Below you'll find 14 crystals of two elements with their volumes per atom. These are calculated values. The method was AM05, run in VASP. The mean atomic mass is not a result of the calculations. It follows from the formula.

| crystal | mean atomic mass (u) | volume per atom (Å³) |
|---|---|---|
| FeO (rock salt) | 35.9 | 9.6 |
| TaN (rock salt) | 97.5 | 10.4 |
| AlN (wurtzite) | 20.5 | 10.4 |
| TiC (WC type) | 29.9 | 10.5 |
| ZnCu (P4/mmm) | 64.5 | 12.3 |
| Cu2O (Pn-3m) | 47.7 | 12.7 |
| TiPd (P4/mmm) | 77.1 | 14.9 |
| TaP (I4_1md) | 106.0 | 15.4 |
| PtRh (rock salt) | 149.0 | 16.4 |
| InPd (CsCl type) | 110.6 | 17.1 |
| InPd (rock salt) | 110.6 | 19.6 |
| ScTe (NiAs type) | 86.3 | 24.8 |
| MoTe2 (P6_3/mmc) | 117.0 | 25.4 |
| BaSn5 (P6/mmm) | 121.8 | 29.2 |

For volume per atom, BaSn5 is at the top with 29.2 Å³. FeO is at the bottom with 9.6 Å³. Crystals with a higher mean atomic mass mostly have a larger volume per atom as well. It is a tendency, not a strict rule. Compare TaN with Cu2O. TaN has the higher mean atomic mass of the two, 97.5 u against 47.7 u. Its volume per atom is still smaller, 10.4 Å³ against 12.7 Å³. PtRh and ScTe also go against the tendency. With 149.0 u against 86.3 u, PtRh has the higher mean atomic mass. Its volume per atom of 16.4 Å³ is still smaller than the 24.8 Å³ of ScTe.